**Data on change in volume per atom, substitution energy and distance to the site's neighbours for mercury-doped crystals**

Listed below are 11 mercury-doped crystals with their change in volume per atom, substitution energy and distance to the site's neighbours, as obtained from PBE calculations in VASP.

| crystal | crystal structure | defect | change in volume (%) | substitution energy (eV) | mean distance to neighbours (Å) |
|---|---|---|---|---|---|
| Al2GaN3 | Cmc2_1 | Hg-doped, cell of 24 atoms | 3.612 | 5.3 | 2.218 |
| La2AlGaO6 | R-3 | Hg-doped, cell of 40 atoms | 3.854 | 6.6 | 2.238 |
| Sc3InN4 | I4/mmm | Hg-doped, cell of 32 atoms | 0.702 | 3.0 | 2.388 |
| Sc2AlGaIn2N6 | Pmm2 | Hg-doped, cell of 24 atoms | 1.253 | 3.2 | 2.408 |
| Al2PN | P3m1 | Hg-doped, cell of 36 atoms | 1.819 | 2.0 | 2.481 |
| Li2TaNbO6 | R3 | Hg-doped, cell of 40 atoms | 3.951 | 6.0 | 2.516 |
| AlGaCdS4 | P2 | Hg-doped, cell of 28 atoms | 0.064 | 1.0 | 2.591 |
| AlIn2As3 | I-4m2 | Hg-doped, cell of 30 atoms | 1.473 | 1.6 | 2.688 |
| Al4Ga4Sb5As3 | Cm | Hg-doped, cell of 32 atoms | 0.798 | 0.9 | 2.731 |
| GaAlSb2 | Cm | Hg-doped, −1.5% biaxial strain in the (11-20) plane, cell of 32 atoms | 0.325 | 1.0 | 2.774 |
| GaInSb2 | R3m | Hg-doped, cell of 28 atoms | -0.463 | 0.7 | 2.802 |

A larger change in volume per atom mostly goes with a higher substitution energy in this set. Against the trend, Hg-doped Al2PN, although its change in volume per atom (1.819 %) is larger than that of Hg-doped Sc2AlGaIn2N6 (1.253 %), has a substitution energy of 2.0 eV, which is lower than the 3.2 eV of Hg-doped Sc2AlGaIn2N6. A further exception is Hg-doped AlIn2As3: its change in volume per atom is larger than that of Hg-doped Sc3InN4 (1.473 % against 0.702 %), yet its substitution energy is lower (1.6 eV against 3.0 eV). Among the 3 crystals that contain antimony, the change in volume per atom averages 0.220 %. The other crystals average 2.091 %.

The energies listed are for neutral defects, with the pure elements as the reservoir for exchanged atoms.